Table of minimum direct gap and maximum zone-centre phonon frequency without LO shift for crystals of two elements

The table below lists the minimum direct gap and maximum zone-centre phonon frequency without LO shift of 10 crystals of two elements, calculated with BLYP in VASP. The mean atomic mass is not a result of the calculations. It follows directly from the chemical formula.

```
crystal,structure,minimum direct gap (eV),mean atomic mass (u),"max. phonon at Γ, no LO shift (cm⁻¹)"
SiGe,Pmma,0.56,50.36,437.80
AlSb,wurtzite,0.85,74.37,298.33
AlSb,zinc blende,0.86,74.37,290.43
GaP,wurtzite,1.05,50.35,337.05
ZnS,zinc blende,1.78,48.72,239.24
AlP,wurtzite,2.37,28.98,412.41
BP,wurtzite,2.94,20.89,770.83
AlN,wurtzite,4.19,20.49,708.81
Li2O,antifluorite,5.47,9.96,512.02
LiCl,rock salt,6.16,21.20,117.62
```

The mean atomic mass and the minimum direct gap tend to run in opposite directions: where the mean atomic mass is higher, the minimum direct gap is usually smaller. The trend does not hold for every pair. LiCl has the higher mean atomic mass (21.20 u against 20.49 u), yet its minimum direct gap is larger than that of AlN (6.16 eV against 4.19 eV). The mean atomic mass hardly separates BP (20.89 u) from LiCl (21.20 u). The minimum direct gap does: 2.94 eV against 6.16 eV. The series BP 2.94 eV, AlP 2.37 eV, GaP 1.05 eV varies only one element down a group of the periodic table. The minimum direct gap falls at every step. Reading down the minimum direct gap column, the largest value is that of LiCl, 6.16 eV, and the smallest value is that of SiGe, 0.56 eV.